Calculated maximum shift of a host atom, outward shift of the neighbours and defect formation energy of point defects in crystals that contain molybdenum

The following table summarises calculated maximum shift of a host atom, outward shift of the neighbours and defect formation energy for 10 point defects in crystals that contain molybdenum, obtained with r2SCAN+D3(BJ) in VASP.

```
crystal     crystal structure                                            defect  max. shift of a host atom (Å)  mean outward shift of neighbours (Å)  defect formation energy (eV)
VMoSe2S2                P-6m2               Se-on-Mo antisite, cell of 24 atoms                          0.179                                  0.13                          5.72
W3MoSe7S                 P3m1         W vacancy (site 1 of 3), cell of 35 atoms                          0.044                                  0.00                          5.12
ZrWMo2S8                 Pmm2  W-on-Mo antisite (site 2 of 2), cell of 24 atoms                          0.008                                  0.00                          0.23
WMoS4                    Pmma                       W vacancy, cell of 23 atoms                          0.065                                  0.00                          6.83
Ta2Mo2Se7S               P3m1        Mo vacancy (site 1 of 2), cell of 35 atoms                          0.106                                  0.06                          5.73
TiMoSe2S2               P-6m2               Mo-on-Ti antisite, cell of 24 atoms                          0.032                                 -0.02                          1.95
Mo2Te3Se               P2_1/m        Te vacancy (site 3 of 3), cell of 23 atoms                          0.136                                  0.09                          2.18
TaMoTeS3                 P3m1                      Te vacancy, cell of 23 atoms                          0.067                                 -0.05                          2.20
TaMoS4                  P-6m2               Ta-on-Mo antisite, cell of 24 atoms                          0.025                                  0.02                         -0.71
MoSe2                P6_3/mmc               Se-on-Mo antisite, cell of 24 atoms                          0.162                                  0.10                          6.61
```

In these crystals, a larger maximum shift of a host atom generally goes along with a larger outward shift of the neighbours. Comparing the Te vacancy in TaMoTeS3 with the Ta-on-Mo antisite in TaMoS4 shows a departure from the tendency: the Te vacancy in TaMoTeS3 has the larger maximum shift of a host atom (0.067 Å versus 0.025 Å) but the smaller outward shift of the neighbours (-0.05 Å versus 0.02 Å). Taking the 6 crystals that contain selenium as one group, their mean outward shift of the neighbours comes to 0.06 Å, against -0.01 Å for all other crystals in the table. The two ends of the range in outward shift of the neighbours are marked by the Se-on-Mo antisite in VMoSe2S2, with 0.13 Å, and by the Te vacancy in TaMoTeS3, with -0.05 Å.

The energies listed are for neutral defects, where atoms are exchanged with the pure elements.